We consider here 18 crystals of two elements, whose formation energy, density and mean nearest-neighbour distance were computed with PBEsol+D3(BJ) in VASP 6.6.1 and are listed in the table that follows.

| crystal | structure | formation energy (eV/atom) | density (g/cm³) | mean nearest-neighbour distance (Å) |
|---|---|---|---|---|
| BeO | P4_2/mnm | -2.836 | 2.95 | 1.609 |
| InSe | rock salt | -0.441 | 6.82 | 2.869 |
| SnS2 | CdI2 type | -0.608 | 4.78 | 2.561 |
| SiGe7 | Pmm2 | 0.014 | 5.04 | 2.412 |
| CdCl2 | R-3m | -1.176 | 4.32 | 2.616 |
| GeO2 | R32 | -1.557 | 3.05 | 1.768 |
| Ge7Sn | Pmm2 | 0.033 | 5.45 | 2.467 |
| BeO | wurtzite | -2.861 | 3.07 | 1.637 |
| SnC | P6_3mc | 0.705 | 6.88 | 2.171 |
| Ge7Pb | Pmm2 | 0.131 | 6.08 | 2.477 |
| SnC | zinc blende | 0.709 | 6.87 | 2.173 |
| SnC | wurtzite | 0.704 | 6.89 | 2.169 |
| Mg2Ge | antifluorite | -0.299 | 3.24 | 2.723 |
| BeO | rock salt | -2.461 | 3.56 | 1.800 |
| BeO | zinc blende | -2.855 | 3.07 | 1.638 |
| SnO2 | R32 | -1.313 | 3.28 | 1.943 |
| CO2 | I-4m2 | -1.066 | 3.05 | 1.392 |
| CO2 | R32 | -0.941 | 2.67 | 1.387 |

A larger mean nearest-neighbour distance tends to accompany a higher density in this table. The tendency does not hold for Mg2Ge and SnC (wurtzite). Although the mean nearest-neighbour distance of Mg2Ge is larger (2.723 Å as against 2.169 Å), its density of 3.24 g/cm³ is lower than the 6.89 g/cm³ of SnC (wurtzite). The mean nearest-neighbour distance ranges from 1.387 Å for CO2 (R32) to 2.869 Å for InSe.